The table lists the net spin moments per atom of 13 crystals that contain nickel, calculated with PBEsol in Quantum ESPRESSO. The geometries were taken from a prior relaxation with PBE. The mean atomic mass is not a calculated result. It follows from the chemical formula.

```
crystal,structure,mean atomic mass (u),net moment per atom (μB)
CoNiPt,I4mm,104,0.97
Fe2Ni9Pt,P4/mmm,70,0.99
Co3Ni3Ru2,P-4m2,69,1.10
MnFe2Co2Ni7,Pmmm,58,1.36
Fe3Co2Ni7,Pmmm,58,1.34
Fe2CoNi2Pt3,Pmm2,109,1.31
NiH4Cl2O2,C2/m,18,0.22
CoNiO2,Pmmm,37,0.00
CoNiPd,P-6m2,75,0.99
Sr2CoNiO5,P4/mmm,41,0.47
CdNiAg3Se4,P-43m,90,0.11
MnNi2Ge,Heusler,61,0.99
CoNi9Pt2,P4/mmm,81,0.70
```

Extremes of net spin moment per atom: maximum 1.36 μB (MnFe2Co2Ni7), minimum 0.00 μB (CoNiO2). The data show no systematic dependence of net spin moment per atom on mean atomic mass. The 3 crystals that contain oxygen have a mean net spin moment per atom of 0.23 μB, the remaining ones 0.99 μB.